# Calculated effective electron mass, effective hole mass and formation energy of crystals that contain magnesium

The effective electron mass, effective hole mass and formation energy below were calculated for 17 crystals that contain magnesium with LAK, using VASP.

| crystal | electron mass (mₑ) | hole mass (mₑ) | formation energy (eV/atom) |
|---|---|---|---|
| MgZnSe2 (P3m1) | 0.18 | 0.4 | -1.155 |
| Mg4Te3S (Cm) | 0.30 | 0.6 | -1.101 |
| MgZn3S4 (Pmm2) | 0.24 | 0.5 | -1.258 |
| MgZnSe2 (R3m) | 0.18 | 0.4 | -1.157 |
| MgZn3Te4 (Pmm2) | 0.14 | 0.3 | -0.693 |
| Mg2P2O7 (C2/m) | 0.46 | 2.2 | -2.850 |
| Mg2TiGeO6 (R3) | 1.66 | 1.6 | -2.831 |
| Mg5SeS4 (I-4m2) | 0.30 | 1.1 | -1.640 |
| Sr4MgCdSi4O14 (P-4) | 0.49 | 2.9 | -3.146 |
| MgS (rock salt) | 0.36 | 0.6 | -1.649 |
| BaMgTe4 (P2_1/c) | 0.46 | 0.6 | -0.893 |
| MgZnGe2As4 (I-4) | 0.08 | 0.2 | -0.292 |
| Mg3CdSeS3 (Amm2) | 0.25 | 0.6 | -1.441 |
| Mg2Sb2O7 (C2/m) | 0.36 | 4.2 | -2.122 |
| MgZn3Se4 (Pmm2) | 0.17 | 0.4 | -1.033 |
| MgZnTe2 (R3m) | 0.15 | 0.3 | -0.776 |
| MgZn2SeS2 (P3m1) | 0.22 | 0.5 | -1.231 |

The highest formation energy belongs to MgZnGe2As4 (-0.292 eV/atom), the lowest to Sr4MgCdSi4O14 (-3.146 eV/atom). Crystals with a higher formation energy mostly have a smaller effective hole mass.

Compare BaMgTe4 with MgZnSe2 (R3m). With -0.893 eV/atom, BaMgTe4 has the higher formation energy (against -1.157 eV/atom), yet its effective hole mass of 0.6 mₑ is larger than the 0.4 mₑ of MgZnSe2 (R3m). The tendency also fails for Mg4Te3S and MgZn3S4. Although the formation energy of Mg4Te3S is higher (-1.101 eV/atom against -1.258 eV/atom), its effective hole mass is larger (0.6 mₑ against 0.5 mₑ). The 4 entries that contain oxygen average -2.737 eV/atom in formation energy, against -1.101 eV/atom for all other entries.